**Results for magnesium-doped crystals that contain silver, substitution energy, distance to the site's neighbours and change in volume per atom**

The table below lists substitution energy, distance to the site's neighbours and change in volume per atom for 8 magnesium-doped crystals that contain silver, all calculated with PET-OMAD-S in UPET.

| crystal | crystal structure | defect | substitution energy (eV) | mean distance to neighbours (Å) | change in volume (%) |
|---|---|---|---|---|---|
| Y2CoAgSb2 | R3m | Mg-doped, cell of 24 atoms | 1.1 | 2.917 | 0.9 |
| Ti2Ag | I4/mmm | Mg-doped, cell of 27 atoms | 0.3 | 2.911 | 0.6 |
| Li5AlAgSn | R3m | Mg-doped, cell of 32 atoms | 0.2 | 3.026 | 1.8 |
| Li3Ag | P6_3/mmc | Mg-doped, cell of 24 atoms | −0.1 | 2.898 | 0.8 |
| InAg3 | Cu3Au type | Mg-doped, cell of 32 atoms | −0.4 | 2.943 | 0.5 |
| In2Ag9Sn | P2/m | Mg-doped, cell of 24 atoms | −0.5 | 2.955 | 0.5 |
| Ag | hcp | Mg-doped, cell of 36 atoms | −0.7 | 2.867 | 0.2 |
| Ag3Sb | Pmm2 | Mg-doped, cell of 32 atoms | −0.7 | 3.007 | 0.6 |

By and large, the change in volume per atom is larger for crystals whose substitution energy is higher. Not every crystal follows the trend. For Mg-doped InAg3 the substitution energy is −0.4 eV, higher than the −0.7 eV of Mg-doped Ag3Sb, and still its change in volume per atom (0.5 %) is smaller than that of Mg-doped Ag3Sb (0.6 %).